Crystals of two elements: calculated minimum direct gap and density

The table below lists the minimum direct gap and density of 12 crystals of two elements, calculated with PBEsol+D3(BJ) in SIESTA. The mean atomic mass column is taken from the formula rather than from the calculations.

```
crystal,structure,minimum direct gap (eV),density (g/cm³),mean atomic mass (u)
SiC,wurtzite,3.9,3.23,20.0
MgO,rock salt,4.7,3.61,20.2
Mg2Si,antifluorite,2.1,2.05,25.6
Na2S,rutile,2.0,1.66,26.0
GaN,zinc blende,1.8,6.15,41.9
SrF2,fluorite,7.2,4.49,41.9
ZnS,wurtzite,2.5,4.24,48.7
Cu2S,Pn-3m,1.3,4.71,53.1
In2O3,R-3c,1.1,7.19,55.5
LuF3,P-3m1,6.9,7.10,58.0
InSe,R3m,0.3,5.70,96.9
Bi2S3,R-3m,0.3,7.04,102.8
```

The mean atomic mass and the density broadly move together: crystals with a higher mean atomic mass mostly show a higher density. Compare Na2S with SiC: the former has the higher mean atomic mass, at 26.0 u against 20.0 u, but its density of 1.66 g/cm³ is lower than the 3.23 g/cm³ of SiC. Na2S is the less dense of the two even though its atoms are heavier. The reason is that they take up more room, with a volume per atom of 26.0 Å³ against 10.3 Å³ for SiC. The density ranges from 1.66 g/cm³ for Na2S to 7.19 g/cm³ for In2O3.